The band gap on the k-point mesh and volume per atom of 10 crystals that contain cadmium were obtained from PBE+U calculations performed with VASP and are collected in the table. Gaps under 0.1 eV are given as zero.

| crystal | gap on the k-point mesh (eV) | volume per atom (Å³) |
|---|---|---|
| Mg2V2CdO8 (P2_1/c) | 3.4 | 15.2 |
| Cd2NiWO6 (R-3) | 2.4 | 12.0 |
| RbGdCdSe3 (Cmcm) | 1.9 | 31.9 |
| EuCdGeSe4 (Ama2) | 1.3 | 28.8 |
| CdCo2B2O7 (R3c) | 0.3 | 14.0 |
| Eu2CdAs2 (Cmc2_1) | 0.2 | 28.7 |
| Cr6Cd4O13 (I-43m) | 0.0 | 16.4 |
| Sr3Mn4CdO8 (Pmmm) | 0.0 | 14.3 |
| GdMg2Cd2Pt (P-62m) | 0.0 | 22.0 |
| GdCd2Co9 (R-3m) | 0.0 | 13.9 |

The band gap on the k-point mesh and the volume per atom appear to be unrelated within this set.